# Calculated surface energy and mean nearest-neighbour distance of films that contain zirconium

For each of 8 films that contain zirconium the table gives surface energy and mean nearest-neighbour distance from r2SCAN calculations run in VASP 6.6.1.

```
crystal          crystal structure    film  surface energy (J/m²)  mean nearest-neighbour distance (Å)
Zr2TaC3(10-10)               P-3m1   8.4 Å                    3.5                                 2.17
ZrIr2MoSi2(100)             Pmn2_1   7.6 Å                    2.7                                 2.44
ZrTi2(11-20)                 P-6m2  11.7 Å                    2.0                                 2.77
ZrAl3(100)                  I4/mmm   6.0 Å                    1.8                                 2.82
ZrN(001)                 rock salt   9.1 Å                    1.6                                 2.21
ZrTiNbN3(010)                 Imm2   8.8 Å                    1.5                                 2.15
ZrAlMoN3(110)                 I4mm   6.5 Å                    1.4                                 2.03
ZrO2(100)                 P4_2/nmc   3.6 Å                    1.0                                 1.99
```

- Of all entries, ZrAl3(100) reaches the largest mean nearest-neighbour distance, 2.82 Å, while ZrO2(100) has the smallest mean nearest-neighbour distance, 1.99 Å.
- On the whole, the surface energy is higher for crystals whose mean nearest-neighbour distance is larger.
- Not every pair fits. Although the mean nearest-neighbour distance of ZrAl3(100) is larger than that of Zr2TaC3(10-10) (2.82 Å, 2.17 Å), its surface energy, 1.8 J/m², is lower than the 3.5 J/m² of Zr2TaC3(10-10).
- Zr2TaC3(10-10) and ZrTiNbN3(010) have nearly the same mean nearest-neighbour distance (2.17 Å and 2.15 Å) but clearly different surface energies (3.5 J/m² and 1.5 J/m²).